**Band gap and lattice parameter a of crystals of space group Fm-3m that contain oxygen**

We calculated the band gap and lattice parameter a of 6 crystals of space group Fm-3m that contain oxygen with PBEsol in VASP. The table gives the values.

```
crystal    band gap (eV)   a (Å)
Sc2TiAlO6            0.0  7.4129
TaZn2AlO6            0.0  7.5636
Ca2ReWO6             0.0  7.8532
CuWPb2O6             0.0  7.9390
La2ScInO6            2.5  8.1503
Ba2LaNbO6            3.1  8.6510
```

Of the crystals in the table, Ba2LaNbO6 had the largest lattice parameter a, at 8.6510 Å, and Sc2TiAlO6 the smallest lattice parameter a, at 7.4129 Å. Crystals with a larger band gap mostly had a larger lattice parameter a as well. It should be kept in mind that calculations of this kind do not establish that every crystal here can be made. Some are known only on paper.